For 14 crystals that contain rhenium, the density, formation energy and volume per atom were calculated with LDA using SIESTA 5.4.2, and the results are given in the table.

| crystal | density (g/cm³) | formation energy (eV/atom) | volume per atom (Å³) |
|---|---|---|---|
| Re2Mo2Se7S (P3m1) | 8.417 | -0.4215 | 18.9 |
| ReSnSe4 (P-6m2) | 7.825 | -0.0170 | 22.0 |
| Ba2LiReO6 (Fm-3m) | 7.401 | -2.9544 | 12.6 |
| ReWTe4 (Cm) | 9.784 | 0.1332 | 24.9 |
| TaReSe2S2 (P3m1) | 8.842 | -0.7589 | 18.4 |
| VReS4 (P-6m2) | 6.429 | -0.9013 | 15.7 |
| Re4Te5SeS2 (P3m1) | 10.041 | 0.0933 | 21.0 |
| ReSnSe2S2 (P3m1) | 7.242 | -0.2301 | 20.1 |
| ReMoO6 (P4/mmm) | 5.945 | -2.1786 | 13.2 |
| PtReS4 (P2/m) | 8.453 | -0.5501 | 16.7 |
| ReWSe2S2 (P3m1) | 9.183 | -0.6119 | 17.8 |
| NbReMo2S8 (P-6m2) | 5.920 | -1.1359 | 17.0 |
| Ir5Re3 (Pmm2) | 22.552 | -0.1509 | 14.0 |
| ReMo2SeS5 (Cm) | 6.649 | -0.8860 | 17.1 |

A broad positive relation between volume per atom and formation energy is seen: the crystals with a larger volume per atom mostly show a higher formation energy. One deviation is seen for TaReSe2S2 compared with Ir5Re3: the volume per atom is larger for TaReSe2S2 (18.4 Å³) than for Ir5Re3 (14.0 Å³), whereas the formation energy of TaReSe2S2 (-0.7589 eV/atom) is lower than that of Ir5Re3 (-0.1509 eV/atom). For the remaining crystals the mean volume per atom is 16.3 Å³, whereas for the 7 crystals that contain selenium it is 19.3 Å³.